Crystals that contain barium: calculated density, minimum optical phonon frequency, effective electron mass and maximum zone-centre phonon frequency without LO shift

Calculations with PBEsol, carried out in VASP, provide the density, minimum optical phonon frequency, effective electron mass and maximum zone-centre phonon frequency without LO shift of the 9 crystals that contain barium listed below.

```
crystal      structure  density (g/cm³)  min. optical phonon at Γ (cm⁻¹)  electron mass (mₑ)  max. phonon at Γ, no LO shift (cm⁻¹)
BaCa2Sb2         P-3m1              4.1                            71.60                 0.5                                 183.1
Ba2MgTeO6        Fm-3m              6.5                           122.66                 0.3                                 714.3
Ba2TaBiO6         Pmm2              7.3                            33.06                 1.1                                 775.0
BaSnTe2           R-3m              5.8                            53.88                 0.2                                 116.6
BaCdPF          P4/nmm              5.8                            58.85                 0.3                                 291.2
Ba2Bi2Se3O2       C2/m              6.8                            50.28                 0.3                                 525.5
Ba3SO2          I4/mmm              5.2                          −109.21                 0.4                                 283.4
Ba2ZrGeO6         Amm2              6.6                            92.81                 0.3                                 714.8
Ba2AlSbO6        Fm-3m              6.9                           136.95                 0.2                                 722.0
```

The data indicate that density and maximum zone-centre phonon frequency without LO shift tend to increase together. A higher density is mostly accompanied by a higher maximum zone-centre phonon frequency without LO shift. This does not hold for BaSnTe2 and Ba3SO2. The density is 5.8 g/cm³ for BaSnTe2 and 5.2 g/cm³ for Ba3SO2, whereas the maximum zone-centre phonon frequency without LO shift is 116.6 cm⁻¹ for BaSnTe2 and 283.4 cm⁻¹ for Ba3SO2, so that the maximum zone-centre phonon frequency without LO shift of BaSnTe2 is lower. For the 6 crystals in the table that contain oxygen, the mean density amounts to 6.5 g/cm³. The remaining crystals average 5.2 g/cm³. Of the crystals in the table, Ba2TaBiO6 has the highest density, at 7.3 g/cm³, and BaCa2Sb2 has the lowest, at 4.1 g/cm³. The phonon frequencies below follow the usual convention, in which an imaginary frequency is reported as a negative value. Where one appears, the structure is not stable in the form considered.